We calculate the change in volume per atom and distance to the site's neighbours of 12 arsenic-doped crystals that contain sulfur with PBE+D3(BJ), using the unnamed plane-wave code, and collect the values in the table below.

| crystal | crystal structure | defect | change in volume (%) | mean distance to neighbours (Å) |
|---|---|---|---|---|
| GaCuS2 | Pmn2_1 | As-doped, cell of 32 atoms | 0.8 | 2.381 |
| TaSnSe2S2 | Pm | As-doped, cell of 24 atoms | 0.4 | 2.690 |
| TaMoSe2S2 | P-6m2 | As-doped, cell of 24 atoms | 0.1 | 2.598 |
| NbWSeS3 | P3m1 | As-doped, cell of 24 atoms | 0.0 | 2.544 |
| W3MoS8 | Pmm2 | As-doped, cell of 24 atoms | −0.2 | 2.528 |
| HfSeS | P-3m1 | As-doped, cell of 48 atoms | −0.5 | 2.658 |
| ZrSnSe2S2 | P2/m | As-doped, cell of 24 atoms | −0.8 | 2.748 |
| ZrHfSe2S2 | P3m1 | As-doped, cell of 24 atoms | −0.9 | 2.651 |
| Zr3TiSe7S | P3m1 | As-doped, cell of 36 atoms | −1.0 | 2.672 |
| WMo3Se3S5 | Pm | As-doped, cell of 24 atoms | −1.2 | 2.535 |
| ZrS2 | CdI2 type | As-doped, cell of 27 atoms | −1.2 | 2.696 |
| GaIn3Se3S | P3m1 | As-doped, −3% biaxial strain in the (0001) plane, cell of 32 atoms | −1.7 | 2.572 |

The distance to the site's neighbours ranges from 2.381 Å for As-doped GaCuS2 to 2.748 Å for As-doped ZrSnSe2S2. We find no clear link between the distance to the site's neighbours and the change in volume per atom in this set. For the 4 crystals that contain zirconium, the mean distance to the site's neighbours comes to 2.692 Å. The remaining crystals average 2.563 Å.